For 9 crystals that contain selenium we computed the density and volume per atom at the PBE level in VASP 6.6.1. The results are given in the following table. The mean atomic mass column is derived from the formula alone and is not part of the computed results.

```
crystal             density (g/cm³)  volume per atom (Å³)  mean atomic mass (u)
NbPdSe4 (P-3m1)                 6.0                 23.74                  85.9
ZnCd2Se2S (P4/mmm)              5.3                 25.11                  80.0
Be4Se3 (F-43m)                  3.9                 16.79                  39.0
Be4Se3 (Cm)                     3.7                 17.34                  39.0
BeSe4 (P-3m1)                   5.6                 19.20                  65.0
PbSe (I4_1md)                   7.8                 30.27                 143.1
LiSe4 (P4/mmm)                  4.1                 25.94                  64.6
Be2Se (P1)                      3.6                 15.09                  32.3
Bi2Se3 (R-3c)                   6.8                 32.10                 131.0
```

The volume per atom is largest for Bi2Se3 (32.10 Å³) and smallest for Be2Se (15.09 Å³). Broadly speaking, the crystals whose volume per atom is larger are also the ones whose mean atomic mass is higher. For LiSe4 against NbPdSe4 it works the other way: the larger volume per atom belongs to LiSe4 (25.94 Å³ against 23.74 Å³), but the mean atomic mass of LiSe4 is lower (64.6 u against 85.9 u). Among the 4 crystals that contain beryllium, the mean volume per atom comes to 17.11 Å³. The other crystals reach a mean of 27.43 Å³.